Minimum direct gaps of crystals that contain lead

I run PBEsol calculations in Quantum ESPRESSO 7.5 for 10 crystals that contain lead, and the table shows the resulting minimum direct gaps. The mean atomic mass is taken from the formula, not from the calculations.

```json
[
  {"crystal": "K2Ge2Pb2O7", "structure": "P-3", "mean atomic mass (u)": 58, "minimum direct gap (eV)": 3.23},
  {"crystal": "Rb2CdPbCl6", "structure": "P4/mmm", "mean atomic mass (u)": 70, "minimum direct gap (eV)": 2.32},
  {"crystal": "Si3PbO8", "structure": "C2", "mean atomic mass (u)": 35, "minimum direct gap (eV)": 1.99},
  {"crystal": "ZrHfSnPbO6", "structure": "F-43m", "mean atomic mass (u)": 69, "minimum direct gap (eV)": 1.98},
  {"crystal": "Sr2PbO4", "structure": "Pbam", "mean atomic mass (u)": 64, "minimum direct gap (eV)": 1.70},
  {"crystal": "ZnSnPbCl6", "structure": "P312", "mean atomic mass (u)": 67, "minimum direct gap (eV)": 1.51},
  {"crystal": "Ca3Nb4Pb3S16", "structure": "C2/m", "mean atomic mass (u)": 63, "minimum direct gap (eV)": 1.47},
  {"crystal": "ZrPbBi2O6", "structure": "R32", "mean atomic mass (u)": 81, "minimum direct gap (eV)": 1.04},
  {"crystal": "Pb3Te2Se", "structure": "P3m1", "mean atomic mass (u)": 159, "minimum direct gap (eV)": 0.86},
  {"crystal": "HgPb3S4", "structure": "R-3m", "mean atomic mass (u)": 119, "minimum direct gap (eV)": 0.48}
]
```

HgPb3S4 has the smallest minimum direct gap, 0.48 eV, and K2Ge2Pb2O7 the largest, 3.23 eV. I see a tendency for the minimum direct gap to be smaller in crystals whose mean atomic mass is higher. Compare Rb2CdPbCl6 with Ca3Nb4Pb3S16. The mean atomic mass is 70 u for Rb2CdPbCl6 and 63 u for Ca3Nb4Pb3S16. The minimum direct gap is 2.32 eV and 1.47 eV. So Rb2CdPbCl6 has the higher mean atomic mass and yet the larger minimum direct gap.